### Electron affinity, minimum direct gap and ionisation energy of selected films that contain potassium

Calculation setup: PBEsol, code GPAW 26.7.0. The table gives electron affinity, minimum direct gap and ionisation energy for 12 films that contain potassium.

| crystal | crystal structure | film | electron affinity (eV) | minimum direct gap (eV) | ionisation energy (eV) |
|---|---|---|---|---|---|
| KHS(010) | P2_1/m | 9.7 Å | 1.8 | 3.2 | 4.940 |
| KC(100) | Immm | 11.7 Å | 0.9 | 3.1 | 3.851 |
| KY2AgO4(010) | C2/m | 8.6 Å | 1.8 | 2.6 | 4.318 |
| CsK3Tl2Br6(11-20) | – | 7 Å, Tl at the surface | 2.3 | 3.4 | 5.690 |
| KI(001) | rock salt | 14.0 Å | 1.7 | 4.0 | 5.736 |
| K2Na3Cl5(001) | – | 14 Å, K at the surface | 0.8 | 4.8 | 5.571 |
| KClO3(010) | – | 8 Å, O at the surface | 1.6 | 5.0 | 6.633 |
| K2PtC2(11-20) | P-3m1 | 10.2 Å | 1.8 | 0.6 | 2.405 |
| KGaF4(100) | I-4m2 | 3.7 Å | 3.5 | 4.5 | 7.878 |
| KSbO2(001) | C2/c | 11.5 Å | 2.7 | 1.8 | 4.471 |
| K4NaCl5(001) | I4/m | 9.2 Å | 1.3 | 5.0 | 6.260 |
| CsK3Na2Br6(11-20) | – | 7 Å, Na at the surface | 2.2 | 3.8 | 5.993 |

Mean minimum direct gap: 4.9 eV for the 3 crystals that contain chlorine, 3.0 eV for the remaining ones. Ionisation energy tends to follow minimum direct gap: the entries with a larger minimum direct gap mostly show a higher ionisation energy.

Compare K2Na3Cl5(001) with CsK3Na2Br6(11-20): minimum direct gap 4.8 eV against 3.8 eV, so K2Na3Cl5(001) has the larger minimum direct gap. Its ionisation energy, 5.571 eV, is still lower than the 5.993 eV of CsK3Na2Br6(11-20). A further exception is KC(100) against KSbO2(001). KC(100) has 3.1 eV for minimum direct gap and KSbO2(001) has 1.8 eV, so KC(100) has the larger minimum direct gap, while the ionisation energy of KC(100) (3.851 eV) is lower than that of KSbO2(001) (4.471 eV).